### Calculated formation energy and Poisson's ratio of crystals of space group Cm

The table below gives calculated formation energy and Poisson's ratio for 14 crystals of space group Cm, obtained with PET-OMat-S as implemented in UPET.

\begin{tabular}{lrr}
\hline
crystal & formation energy (eV/atom) & Poisson's ratio \\
\hline
CoNiPt6Si8 & -0.628 & 0.3268 \\
NbWAs2P2 & -0.374 & 0.2402 \\
TaNb3As2P2 & -0.794 & 0.2650 \\
ScAl2B5N8 & -0.892 & 0.2975 \\
AlGaIn2Sb4 & -0.112 & 0.2692 \\
Si7GeSn2C2 & 0.328 & 0.2722 \\
YSc3GaN5 & -1.481 & 0.2893 \\
Sc4GaB2N7 & -1.098 & 0.2648 \\
Mg5SeS4 & -1.383 & 0.3435 \\
Ge2Sn2TeSe3 & -0.294 & 0.2897 \\
Al2GaP2N & -0.614 & 0.2561 \\
NiCuRu2 & 0.214 & 0.3472 \\
AlGaIn4As3P3 & -0.279 & 0.2711 \\
Al4GaAs5 & -0.451 & 0.2468 \\
\hline
\end{tabular}

Across these entries, Poisson's ratio does not follow formation energy in any obvious way. The values of formation energy span from −1.481 eV/atom (YSc3GaN5) up to 0.328 eV/atom (Si7GeSn2C2). Taking only the 3 crystals that contain scandium, the mean formation energy comes to −1.157 eV/atom. The other crystals give a mean of −0.399 eV/atom.